We calculated the lattice parameter c, mean nearest-neighbour distance and basal-plane product of resistivity and mean free path of 6 crystals of the CdI2 type with PBE, using VASP, and list them in the following table.

```
crystal  c (Å)  mean nearest-neighbour distance (Å)  basal-plane product of resistivity and mean free path (×10⁻¹⁶ Ω m²)
Sn2O     6.443                               2.5149                                                                7.879
LiSi2    4.407                               2.5083                                                               15.211
Sc2C     5.672                               2.2815                                                               12.615
Ta2C     4.963                               2.1971                                                               24.979
Nb2C     4.986                               2.1968                                                               22.854
V2C      4.525                               2.0244                                                               26.001
```

The largest mean nearest-neighbour distance in the table belongs to Sn2O (2.5149 Å), the smallest mean nearest-neighbour distance to V2C (2.0244 Å). Crystals with a larger mean nearest-neighbour distance tend to have a smaller basal-plane product of resistivity and mean free path. The trend does not hold for LiSi2 and Sc2C, among others: LiSi2 has the larger mean nearest-neighbour distance of the two (2.5083 Å against 2.2815 Å) but a larger basal-plane product of resistivity and mean free path (15.211 ×10⁻¹⁶ Ω m² against 12.615 ×10⁻¹⁶ Ω m²). The mean nearest-neighbour distance increases steadily down the group: V2C 2.0244 Å, Nb2C 2.1968 Å, Ta2C 2.1971 Å.